The following table contains elastic constant C12 and Young's modulus for 15 crystals that contain rubidium. The values were calculated with MACE at the MACE-MPA-0 level.

```
crystal            structure  C12 (GPa)  Young's modulus (GPa)
CsRbICl                 P4mm       10.9                     10
RbIO4                  F-43m       10.3                     11
Rb3Cr2AgO8             P-3m1       28.5                     13
RbLuAsI                  R3m       21.1                     17
Rb4TiSe4               P-43m        6.9                     20
Rb2Li2Br2O            I4/mmm       28.1                     23
RbLi2Sb              Heusler       12.8                     23
RbLaBi                I4/mmm       12.5                     29
RbF                rock salt       10.2                     32
RbScCuN2               P-4m2       75.1                     41
RbMgScN2               P-4m2       70.2                     47
RbLiTi4O8              F-43m      124.0                     73
RbMnF3      cubic perovskite       34.7                     77
RbLuSO                   R3m       47.7                     91
RbLaGe2O6             P4/mmm      106.0                    262
```

Where the elastic constant C12 is higher, the Young's modulus is, as a rule, higher too. An exception is formed by Rb3Cr2AgO8 and RbF: the elastic constant C12 of Rb3Cr2AgO8 (28.5 GPa) is higher than that of RbF (10.2 GPa), yet its Young's modulus (13 GPa) is lower than that of RbF (32 GPa).